Crystals of four elements: minimum direct gap and shear modulus

The following table contains calculated minimum direct gap and shear modulus for 10 crystals of four elements. The calculations used HSE06 as implemented in the unnamed code.

| crystal | minimum direct gap (eV) | shear modulus (GPa) |
|---|---|---|
| HfZn2SiO6 (R3) | 5.4 | 113 |
| YGaCO (P6_3mc) | 3.5 | 101 |
| YAlCO (P6_3mc) | 3.1 | 110 |
| InSb2BrO4 (P4/mmm) | 2.6 | 41 |
| Ba2AgSbO6 (I4/m) | 2.2 | 42 |
| YScCO (P6_3mc) | 2.2 | 71 |
| YInCO (P6_3mc) | 2.0 | 78 |
| Zn2AlAuTe4 (I-42m) | 1.6 | 23 |
| GaB2SbAs2 (P3m1) | 1.0 | 77 |
| Al2GaSbAs2 (P3m1) | 0.7 | 40 |

HfZn2SiO6 has the highest shear modulus in the table, 113 GPa. The lowest value, 23 GPa, belongs to Zn2AlAuTe4. The minimum direct gap and the shear modulus tend to increase together across the table. Although InSb2BrO4 has a larger minimum direct gap than YInCO (2.6 eV and 2.0 eV), its shear modulus of 41 GPa is lower than the 78 GPa of YInCO. The mean shear modulus is 90 GPa for the 4 crystals that contain carbon and 56 GPa for the rest. The series YAlCO 110 GPa, YGaCO 101 GPa, YInCO 78 GPa replaces one element by heavier members of its group, and the shear modulus drops at each step.